Here we have calculated the shear modulus, mean nearest-neighbour distance, Poisson's ratio and elastic constant C11 for 17 crystals with the cubic perovskite structure, using r2SCAN as the method and the unnamed code as the program, and collected the results in a table.

| crystal | shear modulus (GPa) | mean nearest-neighbour distance (Å) | Poisson's ratio | C11 (GPa) |
|---|---|---|---|---|
| NbPbO3 | 41.66 | 2.1974 | 0.400 | 346.24 |
| KPdF3 | 20.88 | 2.2942 | 0.381 | 134.61 |
| KCdF3 | 24.12 | 2.3745 | 0.336 | 128.64 |
| CsSnF3 | 17.81 | 2.5624 | 0.335 | 88.43 |
| AlGaO3 | 75.90 | 1.9613 | 0.324 | 293.92 |
| RbCdF3 | 26.42 | 2.3906 | 0.323 | 124.84 |
| CsPbBr3 | 9.21 | 3.2141 | 0.310 | 50.12 |
| MnHgO3 | 88.36 | 2.0359 | 0.309 | 324.84 |
| CaRuO3 | 87.12 | 2.1065 | 0.304 | 409.52 |
| RuPbO3 | 84.35 | 2.1456 | 0.304 | 340.84 |
| SrNbO3 | 89.91 | 2.1862 | 0.296 | 375.54 |
| BaTaO3 | 98.18 | 2.2154 | 0.285 | 369.57 |
| BaHfS3 | 46.97 | 2.7038 | 0.258 | 164.71 |
| RbGeI3 | 11.99 | 3.1911 | 0.253 | 46.18 |
| BaRuO3 | 102.14 | 2.1772 | 0.252 | 326.84 |
| BaZrO3 | 100.52 | 2.2767 | 0.245 | 319.15 |
| AlBiO3 | 130.07 | 2.0342 | 0.244 | 348.72 |

Of all the crystals listed, CsPbBr3 has the largest mean nearest-neighbour distance (3.2141 Å) and AlGaO3 the smallest (1.9613 Å). The mean nearest-neighbour distance and the elastic constant C11 generally move in opposite directions here: where the mean nearest-neighbour distance is larger, the elastic constant C11 is usually lower. The comparison of BaTaO3 with AlGaO3 goes against the trend. Although BaTaO3 has the larger mean nearest-neighbour distance of the two, 2.2154 Å rather than 1.9613 Å, its elastic constant C11 is higher: 369.57 GPa against 293.92 GPa. Another case worth looking at is SrNbO3, whose mean nearest-neighbour distance of 2.1862 Å is larger than the 2.0359 Å of MnHgO3, while its elastic constant C11 of 375.54 GPa is nevertheless higher than the 324.84 GPa we find for MnHgO3. Looking only at the mean nearest-neighbour distance, we could hardly tell KPdF3 (2.2942 Å) from BaZrO3 (2.2767 Å). Their elastic constant C11, on the other hand, is clearly different, with 134.61 GPa and 319.15 GPa.